**Density, formation energy and lattice thermal conductivity at 300 K across a set of crystals that contain silicon**

Below, 17 crystals that contain silicon are compared by their density, formation energy and lattice thermal conductivity at 300 K, each calculated with PBEsol as implemented in VASP.

```
crystal            density (g/cm³)  formation energy (eV/atom)  lattice thermal conductivity at 300 K (W/(m K))
RuSi (P2_13)                   8.3                     -0.7044                                             15.1
FeSi (P2_13)                   6.5                     -0.6441                                             23.5
Zn2SiO4 (spinel)               5.4                     -2.0143                                              8.6
Zn2SiGeSb4 (I-4)               5.4                      0.0436                                             14.5
SiGeO4 (Pmmm)                  5.3                     -2.2656                                             36.0
Si3SnO8 (Cmmm)                 5.2                     -2.4549                                             24.6
AuSi2P3 (Imm2)                 5.1                     -0.1617                                              7.9
SiSe2 (I-42d)                  4.0                     -0.4055                                              4.8
CdSiP2 (I-42d)                 4.0                     -0.2027                                             12.1
Si2Sn (I-4m2)                  4.0                      0.1378                                             32.5
Si3C5 (P-43m)                  3.3                      0.1519                                            232.7
NiSi3P4 (I-42m)                3.2                     -0.2835                                             35.9
Si3Ge (R3m)                    3.2                      0.0099                                             67.5
Si7Ge (R3)                     3.1                      0.1245                                              9.1
CaLi2SiO4 (I-42m)              3.0                     -2.7789                                              7.2
Si2N2O (Cmc2_1)                2.8                     -1.7712                                             76.7
Mg2SiS4 (spinel)               2.6                     -1.0500                                              9.0
```

Of all entries, Si3C5 shows the highest lattice thermal conductivity at 300 K, 232.7 W/(m K), and SiSe2 the lowest, 4.8 W/(m K). We find no consistent pattern linking the formation energy to the lattice thermal conductivity at 300 K in this table.